Density, volume per atom and formation energy for crystals of three elements

The data set covers 16 crystals of three elements. Their density, volume per atom and formation energy are computed values, from PBE calculations run in Quantum ESPRESSO. The column giving mean atomic mass is obtained from each formula and is not an outcome of the calculations.

```
crystal,density (g/cm³),mean atomic mass (u),volume per atom (Å³),formation energy (eV/atom)
Al2CoRu (P4/mmm),7.028,53.49,12.64,-0.5952
TiNbB2 (Pmn2_1),6.078,40.60,11.09,-0.8254
ZnSn2S3 (P-3m1),5.009,66.50,22.05,-0.3968
MnAlAu2 (Heusler),12.133,118.97,16.28,-0.2627
Zr5NbN6 (C2/m),7.367,52.76,11.89,-1.6363
YAlO3 (R-3c),5.236,32.78,10.40,-3.2750
AlH3S3 (P2_12_12_1),2.068,18.03,14.47,-0.4271
ZrHfSi4 (Pmma),6.367,63.68,16.61,-0.6128
LiAlO2 (R3m),3.023,16.48,9.05,-2.6139
NbW2Mo (P4mm),14.036,139.13,16.46,-0.0723
FeCoSn2 (P6/mmm),8.275,88.05,17.67,-0.0401
Nb4GeC3 (P-43m),6.081,60.04,16.39,0.1201
Rb8SeS3 (Pm-3m),2.890,71.57,41.12,-1.0320
PbTiO3 (Amm2),7.706,60.61,13.06,-2.2885
Si3Sn2Pb3 (P3m1),6.116,117.91,32.01,0.3851
Zr2NbB6 (R-3m),6.337,37.80,9.91,-0.9251
```

The values of volume per atom span from 9.05 Å³ (LiAlO2) up to 41.12 Å³ (Rb8SeS3). As a rule, though not without exception, a larger volume per atom is accompanied by a higher mean atomic mass in this set.

ZnSn2S3 and MnAlAu2 go against this tendency. The volume per atom of ZnSn2S3 is larger (22.05 Å³ compared with 16.28 Å³), but its mean atomic mass, at 66.50 u, is lower than the 118.97 u of MnAlAu2. The mean volume per atom is 25.88 Å³ for the 3 crystals that contain sulfur and 14.88 Å³ for those that do not.